The data set covers 14 crystals that contain phosphorus. For each of them the density, minimum direct gap, volume per atom and effective electron mass were calculated in VASP 6.6.1 with r2SCAN, and the results are listed in the table.

```
crystal,structure,density (g/cm³),minimum direct gap (eV),volume per atom (Å³),electron mass (mₑ)
In4GeP2Te,I-42m,5.2,0.299,29.004,0.031
Al2In4As5P,P3m1,4.9,0.820,26.062,0.068
AlIn7AsP7,Pm,4.6,1.068,25.333,0.086
AlInSbP,P-4m2,4.5,0.534,27.302,0.097
Ga2AsP,R3m,4.7,1.445,21.474,0.126
Ga3In2P5,R3m,4.4,1.205,22.389,0.154
GaB2As2P,P3m1,4.8,1.577,15.805,0.319
GaB2P3,Imm2,3.6,1.064,14.130,0.320
Al3SbAsP,Cm,3.5,1.159,24.065,0.328
YGaP2,P-4m2,3.6,0.754,25.551,0.396
CsP2H5O8,P-1,2.8,6.394,12.092,0.500
SiP2O7,P6_3/m,2.9,7.025,11.565,0.518
Nb2SbPO10,Pm,4.3,1.951,13.846,0.754
Y2PF3,Cmmm,3.1,1.220,23.881,0.908
```

Of all entries, SiP2O7 has the largest minimum direct gap, at 7.025 eV, while In4GeP2Te has the smallest minimum direct gap, at 0.299 eV. As a rule, though not without exceptions, the crystals whose volume per atom is larger are those whose minimum direct gap is smaller. Set against GaB2P3, Y2PF3 breaks the pattern: with 23.881 Å³ its volume per atom is larger than the 14.130 Å³ of GaB2P3, but with 1.220 eV its minimum direct gap is larger than the 1.064 eV of GaB2P3. Splitting the table into the 3 crystals that contain oxygen and all others gives mean minimum direct gaps of 5.123 eV and 1.013 eV, respectively.